In the table that follows, each of 19 crystals of space group P3m1 is listed with its Poisson's ratio, Young's modulus and volume per atom, as calculated in UPET with PET-OMAD-S. We should add that calculations like these do not establish that all of the crystals can be made. Some of them exist only on paper.

```
crystal,Poisson's ratio,Young's modulus (GPa),volume per atom (Å³)
GaIn2Sb3,0.2852,56,32.56
CsKSn2P2,0.2684,39,30.57
MgCd2Se3,0.3747,37,27.48
AlIn2As3,0.2935,71,26.39
Si7Sn5,0.3201,65,25.52
In2BSb2P,0.3130,66,25.49
AlIn4BAs6,0.3215,64,24.91
Zn3Cd3Se5S,0.3446,53,24.63
Al2SbP,0.2913,79,24.45
AlIn2P3,0.2964,86,23.67
Zn3Cd3TeS5,0.3567,53,23.34
InAuPdSb,0.3828,69,20.99
GePb5C4,0.3464,67,20.53
SrGaSiH,0.2032,93,18.03
CaGaGeH,0.2432,83,16.93
Al4Ga2As3N3,0.3648,79,16.15
Ga5BP2N4,0.2704,201,12.70
ScGaInN3,0.2924,242,11.04
ZrMoN2,0.2682,391,10.86
```

The volume per atom ranges from 10.86 Å³ for ZrMoN2 up to 32.56 Å³ for GaIn2Sb3. As a rule, though not without exceptions, a higher Young's modulus goes together with a smaller volume per atom in this table. A case that runs against it is AlIn2As3, whose Young's modulus of 71 GPa exceeds the 53 GPa of Zn3Cd3TeS5, while its volume per atom of 26.39 Å³ is larger than the value for Zn3Cd3TeS5, 23.34 Å³. If we split the table, the 4 crystals that contain nitrogen come to a mean volume per atom of 12.69 Å³, and the remaining ones to 24.37 Å³.